For 18 crystals that contain aluminium, the bulk modulus and shear modulus below were computed with PBE using Quantum ESPRESSO.

| crystal | bulk modulus (GPa) | shear modulus (GPa) |
|---|---|---|
| Sc2AlN3 (Immm) | 204 | 146.8 |
| YSc2AlN4 (P2/m) | 186 | 126.0 |
| AlGaO3 (R32) | 216 | 112.8 |
| GaAlN2 (Pmn2_1) | 183 | 111.8 |
| Ga3AlN4 (P3m1) | 179 | 107.5 |
| YAlN2 (R-3m) | 186 | 86.5 |
| AlGaIn2N4 (Pm) | 145 | 72.0 |
| Sc2AlBiO6 (R-3) | 139 | 70.0 |
| LiAlC (P6_3/mmc) | 72 | 47.9 |
| Al4AsP3 (Amm2) | 78 | 45.3 |
| AlGaInP3 (Cm) | 72 | 42.0 |
| Al4As3P (P-43m) | 71 | 41.6 |
| GaAlAs2 (P3m1) | 64 | 39.2 |
| Al2Pt (antifluorite) | 130 | 38.9 |
| AlAs (wurtzite) | 67 | 38.7 |
| Al2SbAs (R3m) | 56 | 33.3 |
| AlGaIn2As4 (Pmm2) | 55 | 30.7 |
| Al2CuAg (P2/m) | 99 | 29.9 |

Crystals with a higher bulk modulus mostly have a higher shear modulus as well. The trend fails for Al2CuAg against GaAlAs2. With the higher bulk modulus (99 GPa against 64 GPa), Al2CuAg has the lower shear modulus (29.9 GPa against 39.2 GPa). For the 6 crystals that contain nitrogen, the bulk modulus averages 180 GPa. For the others it averages 93 GPa. The bulk modulus ranges from 55 GPa for AlGaIn2As4 to 216 GPa for AlGaO3.